We calculated the band gap, volume per atom and density for 8 crystals that contain lead with r2SCAN in the unnamed plane-wave code. The results are given in the table. We obtained the mean atomic mass from the formula of each crystal, not from the calculations.

| crystal | structure | band gap (eV) | volume per atom (Å³) | mean atomic mass (u) | density (g/cm³) |
|---|---|---|---|---|---|
| PbSO3 | P2_1/m | 3.74 | 14.73 | 57 | 6.475 |
| GePb3O4 | I4mm | 1.43 | 19.18 | 95 | 8.205 |
| InRu2Pb3 | Fmmm | 0.00 | 23.33 | 156 | 11.134 |
| SiSn2Pb | R3m | 0.00 | 32.71 | 118 | 6.000 |
| Si5Pb3 | Amm2 | 0.00 | 26.83 | 95 | 5.896 |
| WPb2 | P6_422 | 0.00 | 22.11 | 199 | 14.976 |
| ZrTi2Pb3O9 | Pm | 2.44 | 13.55 | 64 | 7.782 |
| TaPb2BiO6 | Amm2 | 1.96 | 16.86 | 90 | 8.865 |

Averaged over the 4 crystals that contain oxygen, the band gap was 2.39 eV. The remaining crystals averaged 0.00 eV. On the whole, the band gap was smaller where the volume per atom was larger. This did not hold for PbSO3 and ZrTi2Pb3O9. Although the volume per atom was larger for PbSO3 (14.73 Å³) than for ZrTi2Pb3O9 (13.55 Å³), the band gap of PbSO3 (3.74 eV) was larger than that of ZrTi2Pb3O9 (2.44 eV).